## Films that contain cadmium: band gap, surface energy and electron affinity

We calculated the band gap, surface energy and electron affinity of 16 films that contain cadmium with PBEsol, using VASP. The values are collected below.

| crystal | crystal structure | film | band gap (eV) | surface energy (J/m²) | electron affinity (eV) |
|---|---|---|---|---|---|
| TiCdCu2S4(100) | I-42m | 10.9 Å | 0.76 | 0.753 | 5.55 |
| ZnCdHg4Se6(010) | Cm | 19.2 Å | 0.26 | 0.206 | 5.13 |
| CdHgS2(100) | Pmn2_1 | 8.3 Å | 1.37 | 0.286 | 4.53 |
| MgZnCd2O4(11-20) | P3m1 | 5.1 Å | 1.16 | 0.913 | 4.47 |
| CdPb3S4(11-20) | R-3m | 6.1 Å | 0.35 | 0.519 | 4.40 |
| Cd5Se2S3(100) | I-4m2 | 6.3 Å | 1.53 | 0.416 | 4.15 |
| ZnCdSeS(11-20) | R3m | 8.1 Å | 1.76 | 0.397 | 4.11 |
| Cd2TeSe(11-20) | P3m1 | 8.9 Å | 1.52 | 0.233 | 4.07 |
| CdSiTeC(11-20) | R3m | 3.9 Å | 1.38 | 0.453 | 4.02 |
| Cd2TeS(11-20) | P3m1 | 8.7 Å | 1.56 | 0.210 | 4.02 |
| Zn2CdSe2S(11-20) | P3m1 | 8.1 Å | 1.80 | 0.397 | 4.01 |
| Zn4CdSe5(100) | I-4m2 | 8.1 Å | 1.66 | 0.379 | 3.98 |
| Zn2CdSe3(10-10) | P6_3mc | 3.5 Å | 1.92 | 0.281 | 3.64 |
| Cd2PbS3(100) | Imm2 | 6.3 Å | 1.55 | 0.317 | 3.60 |
| CdBiBrO2(010) | P2_1/m | 8.4 Å | 2.82 | 0.454 | 3.52 |
| Mg3Cd2O5(010) | Immm | 6.7 Å | 1.66 | 0.754 | 3.47 |

The electron affinity is largest for TiCdCu2S4(100) and smallest for Mg3Cd2O5(010), with values of 5.55 eV and 3.47 eV. The electron affinity and the band gap tend to move in opposite directions: where the electron affinity is larger, the band gap is usually smaller. ZnCdSeS(11-20) and Cd2PbS3(100) break the pattern. ZnCdSeS(11-20) has the larger electron affinity, 4.11 eV to 3.60 eV, but its band gap is larger, 1.76 eV to 1.55 eV.